### Computed work function and surface energy for a set of films that contain indium

We calculated the work function and surface energy of 12 films that contain indium with PBEsol as implemented in VASP 6.6.1, and the values are collected in the table.

```
crystal         crystal structure    film  work function (eV)  surface energy (J/m²)
BaAl2In2(010)                Imm2   4.7 Å                 3.7                   0.76
InPbTe2(110)               P4/mmm   9.5 Å                 4.4                   0.24
In2Cu(010)                   C2/m   5.2 Å                 4.3                   0.69
InAg(11-20)                  P3m1   4.7 Å                 4.2                   0.67
In4Ni(110)                   Ccce  10.9 Å                 4.0                   0.77
KIn3(110)                   Fm-3m  10.7 Å                 2.7                   0.19
Al2InSb3(010)                Imm2   6.7 Å                 4.9                   0.63
AlInBAs3(100)                Imm2   7.6 Å                 4.6                   0.60
In5Sn(10-10)                  R32   4.9 Å                 4.2                   0.47
InAu3BiSb(010)             P2_1/m   4.1 Å                 4.4                   0.51
In2CuAu(10-10)              P-3m1  14.6 Å                 4.0                   0.81
In2Pt(111)           antifluorite  14.7 Å                 4.2                   0.87
```

In this set of crystals, the work function varied without any apparent dependence on the surface energy. Of the crystals in the table, Al2InSb3(010) had the largest work function (4.9 eV) and KIn3(110) the smallest work function (2.7 eV).